# Films with (010) faces and their ionisation energy and minimum direct gap

For 11 films with (010) faces, this entry gives ionisation energy and minimum direct gap as obtained from PBE calculations in GPAW 26.7.0. All structures were first relaxed with PBEsol.

```
crystal            crystal structure    film  ionisation energy (eV)  minimum direct gap (eV)
Al6Sb3AsP2(010)                   Cm  18.6 Å                     4.6                      0.9
Al2Ga4Sb3As3(010)                 Cm  12.5 Å                     4.6                      0.7
Y2HfSiO7(010)                     Cm   9.2 Å                     5.7                      4.0
Li2AgCl3(010)                   Immm   5.2 Å                     5.8                      3.2
Si2GeN4(010)                  P2_1/m   4.5 Å                     5.9                      0.8
PbF2(010)                       Pnma   7.7 Å                     6.3                      4.4
SiGeN2O(010)                      Cc   8.5 Å                     6.6                      2.4
ZrHfO4(010)                       Pc  15.1 Å                     7.0                      3.6
SrF2(010)                       Pnma   7.5 Å                     7.3                      6.1
SrCl2(010)                      Pnnm  13.3 Å                     7.5                      5.2
SiO2(010)                         Cc   4.4 Å                     8.0                      5.9
```

Of the crystals listed, SrF2(010) has the largest minimum direct gap, 6.1 eV, and Al2Ga4Sb3As3(010) the smallest, 0.7 eV. In most cases, a crystal whose ionisation energy is higher also has a larger minimum direct gap. Against the trend, SiGeN2O(010) combines a higher ionisation energy than Y2HfSiO7(010) (6.6 eV versus 5.7 eV) with a smaller minimum direct gap (2.4 eV versus 4.0 eV). Close in ionisation energy at 5.8 eV and 5.9 eV, Li2AgCl3(010) and Si2GeN4(010) stand well apart in minimum direct gap, at 3.2 eV and 0.8 eV.